# Calculated formation energy and mean nearest-neighbour distance of crystals that contain titanium

Calculated values (PBEsol, VASP 6.6.1) of the formation energy and mean nearest-neighbour distance are tabulated for 11 crystals that contain titanium. The mean atomic mass is not a calculated result. It follows from the formula.

| crystal | mean atomic mass (u) | formation energy (eV/atom) | mean nearest-neighbour distance (Å) |
|---|---|---|---|
| ZrTiFe2Pb2Bi2O12 (C2) | 64 | -1.8440 | 1.99 |
| TiRu6Mo (P4/mmm) | 94 | -0.0912 | 2.68 |
| TiCrAlC (P-6m2) | 35 | -0.4714 | 2.19 |
| CaTiN2 (P-6m2) | 29 | -1.0283 | 2.16 |
| TiNbAl2Rh4 (Pmm2) | 76 | -0.6263 | 2.58 |
| Ti2Ta2Al5Ni (P4mm) | 65 | -0.3963 | 2.71 |
| TiCo6Si5Ge (P-6m2) | 47 | -0.6101 | 2.35 |
| Ti3NbAl12 (Im-3m) | 35 | -0.3526 | 2.78 |
| Hf2TiNiSi4 (Pm) | 72 | -0.6174 | 2.43 |
| TiCu4S4 (I-42m) | 48 | -0.6511 | 2.29 |
| TiSi3O8 (P-43m) | 22 | -2.1118 | 1.88 |

Mean nearest-neighbour distance: maximum for Ti3NbAl12 (2.78 Å), minimum for TiSi3O8 (1.88 Å). As a rule, the formation energy rises with the mean nearest-neighbour distance in this table. Against the tendency, the formation energy of TiNbAl2Rh4 is lower than that of TiCrAlC (-0.6263 eV/atom against -0.4714 eV/atom), although TiNbAl2Rh4 has the larger mean nearest-neighbour distance (2.58 Å against 2.19 Å).